Here are 14 crystals of space group I4/mmm. Their elastic constant C33 and longitudinal speed of sound were calculated with PET-OMAD-S in UPET 0.3.1.

```
crystal   C33 (GPa)  longitudinal speed of sound (km/s)
Ge            113.8                               4.376
Ti2WN3        625.4                               7.075
Sn5Te4Se      127.1                               3.393
WMo2          436.5                               5.518
Si            172.4                               7.687
YNi2B2C       279.2                               7.000
HfH2          169.9                               4.077
Ca4Bi2O        84.8                               3.985
Ca4As2O       111.0                               5.755
ZrFe2Si2      277.0                               6.761
MoGe2         364.9                               6.116
BePd2         263.1                               5.245
AlAg8         146.3                               4.065
ZrH2          135.3                               5.230
```

Si tops the table in longitudinal speed of sound with 7.687 km/s, while Sn5Te4Se sits at the bottom with 3.393 km/s. Where the longitudinal speed of sound is higher, the elastic constant C33 is mostly higher as well.

One exception is Si. Its longitudinal speed of sound is higher than that of WMo2 (7.687 km/s vs 5.518 km/s), but its elastic constant C33 is lower (172.4 GPa vs 436.5 GPa). The longitudinal speed of sound of Ti2WN3 and YNi2B2C is nearly the same, 7.075 km/s vs 7.000 km/s, while the elastic constant C33 is 625.4 GPa vs 279.2 GPa.